For 11 films that contain oxygen, the table lists ionisation energy and minimum direct gap. These are calculated values, obtained with rev-vdW-DF2 in VASP. For the geometries, I used structures that had been relaxed with PBE beforehand.

```
crystal          crystal structure                    film  ionisation energy (eV)  minimum direct gap (eV)
HfO2(100)                 P4_2/nmc                   7.2 Å                   6.119                    3.673
Mg2TiGeO6(0001)                  –  9 Å, Ge at the surface                   7.468                    3.431
Mg2TiSiO6(0001)                  –  9 Å, Si at the surface                   7.484                    3.393
MoPbO4(001)                 I4_1/a                  15.4 Å                   7.458                    2.858
Si5S2O8(001)                     –   9 Å, S at the surface                   7.167                    2.752
SiGeO4(010)                   Cmmm                   6.2 Å                   8.206                    2.331
MgTiO3(0001)                     –  9 Å, Ti at the surface                   4.589                    2.188
Mg2TiSnO6(0001)                  –  9 Å, Sn at the surface                   5.949                    1.964
ZrO2(010)                   P2_1/c                  10.5 Å                   3.930                    1.766
In2O3(0001)                   R-3c                   4.9 Å                   5.867                    1.090
Cs6IClO2(11-20)              P-6m2                  16.2 Å                   2.606                    1.012
```

If you compare two crystals, the one with the higher ionisation energy usually has the larger minimum direct gap as well. Take SiGeO4(010) and HfO2(100), which do not fit: the ionisation energy of SiGeO4(010) is higher (8.206 eV, against 6.119 eV for HfO2(100)), whilst its minimum direct gap is smaller (2.331 eV, against 3.673 eV).